This entry records calculated maximum gap near the Fermi level and outward shift of the neighbours for 7 point defects in crystals that contain oxygen. All values were obtained with optB88-vdW as implemented in SIESTA.

| crystal | crystal structure | defect | max. gap near the Fermi level (eV) | mean outward shift of neighbours (Å) |
|---|---|---|---|---|
| SiPb6O8 | P6_3mc | Si-on-Pb antisite (site 1 of 2), cell of 30 atoms | 1.3 | -0.2 |
| CaCl2O4 | – | Cl vacancy, sheet, cell of 27 atoms | 1.0 | -0.4 |
| Na2CaOF2 | P4/mmm | Na vacancy, cell of 23 atoms | 2.7 | 0.1 |
| ScTaPb2O6 | Amm2 | Ta-on-Pb antisite, cell of 30 atoms | 1.5 | -0.2 |
| Si3SnO8 | Cmmm | Si vacancy (site 1 of 2), cell of 23 atoms | 2.5 | 0.1 |
| Au2O | Pn-3m | O vacancy, cell of 23 atoms | 0.7 | -0.3 |
| NbAlO4 | P2_12_12 | O vacancy (next to 1 Al and 2 Nb), cell of 23 atoms | 2.0 | 0.1 |

The largest maximum gap near the Fermi level in the table belongs to the Na vacancy in Na2CaOF2, at 2.7 eV. The smallest belongs to the O vacancy in Au2O, at 0.7 eV. Crystals with a larger maximum gap near the Fermi level tend to have a larger outward shift of the neighbours as well. The tendency does not hold for the Cl vacancy in CaCl2O4 and the O vacancy in Au2O. Although the maximum gap near the Fermi level of the Cl vacancy in CaCl2O4 is larger (1.0 eV, compared with 0.7 eV), its outward shift of the neighbours of -0.4 Å is smaller than the -0.3 Å of the O vacancy in Au2O.